The following table contains calculated electron affinity, ionisation energy and minimum direct gap for 10 films with (010) faces. All calculations used HSE06@PBE and were run in GPAW 26.7.0. The atomic positions and cell parameters used were those obtained from a previous PBEsol relaxation.

| crystal | crystal structure | film | electron affinity (eV) | ionisation energy (eV) | minimum direct gap (eV) |
|---|---|---|---|---|---|
| SiGeO4(010) | Pmn2_1 | 8.7 Å | 4.70 | 9.79 | 5.086 |
| InBiS3(010) | P2_1/m | 5.8 Å | 3.99 | 5.95 | 1.960 |
| ZnSiS3(010) | Cc | 22.2 Å | 3.93 | 6.68 | 3.135 |
| MgCd2HgSe4(010) | Cm | 6.4 Å | 3.89 | 6.20 | 2.309 |
| GaIn2AsP2(010) | Imm2 | 18.4 Å | 3.87 | 5.34 | 1.472 |
| BiSbSe3(010) | Cc | 7.5 Å | 3.87 | 5.57 | 1.875 |
| Si3GeH(010) | – | 13 Å, H-capped, H at the surface | 3.59 | 4.74 | 1.289 |
| YTaO4(010) | P2_1/c | 7.4 Å | 3.26 | 8.65 | 5.394 |
| YNbO4(010) | C2/c | 16.4 Å | 3.00 | 8.32 | 5.374 |
| PbCO3(010) | Pnma | 7.7 Å | 2.81 | 7.94 | 5.133 |

- Crystals with a larger minimum direct gap generally also have a higher ionisation energy, although the trend is not without exceptions.
- A comparison of YNbO4(010) and SiGeO4(010) runs against this tendency. YNbO4(010) has the larger minimum direct gap of the two (5.374 eV against 5.086 eV), while its ionisation energy (8.32 eV) is lower than that of SiGeO4(010) (9.79 eV).
- The values of minimum direct gap span the interval between 1.289 eV, for Si3GeH(010), and 5.394 eV, for YTaO4(010).